Calculated formation energy and Drude plasma energy of crystals of three elements

For 14 crystals of three elements, we calculated the formation energy and Drude plasma energy with PBEsol, using the unnamed code. The results are collected in the table below.

| crystal | formation energy (eV/atom) | Drude plasma energy (eV) |
|---|---|---|
| InCuAg (half-Heusler) | 0.113 | 8.8 |
| Al3NiAg2 (P4/mmm) | −0.262 | 6.2 |
| Ru3MoSi2 (P4/mmm) | −0.513 | 5.6 |
| Al3NiRh2 (P-3m1) | −0.902 | 5.4 |
| VMoC (P3m1) | −0.378 | 5.1 |
| VMoN2 (Imm2) | −0.975 | 5.0 |
| WMoN (Imma) | −0.336 | 4.9 |
| TiAl2Rh (P-6m2) | −0.518 | 4.6 |
| Ti2CN (P-6m2) | −1.244 | 4.3 |
| WMoC2 (P-3m1) | −0.055 | 4.2 |
| Ta2Al3Pt (R-3m) | −0.596 | 3.9 |
| TiTa2N3 (Amm2) | −1.400 | 3.4 |
| Ti3AlGe (Pm-3m) | 0.247 | 2.3 |
| SrAl2Si2 (P-3m1) | −0.306 | 2.1 |

We see no clear connection between the formation energy and the Drude plasma energy among these crystals. The 4 crystals that contain nitrogen have a mean formation energy of −0.989 eV/atom, the others one of −0.317 eV/atom.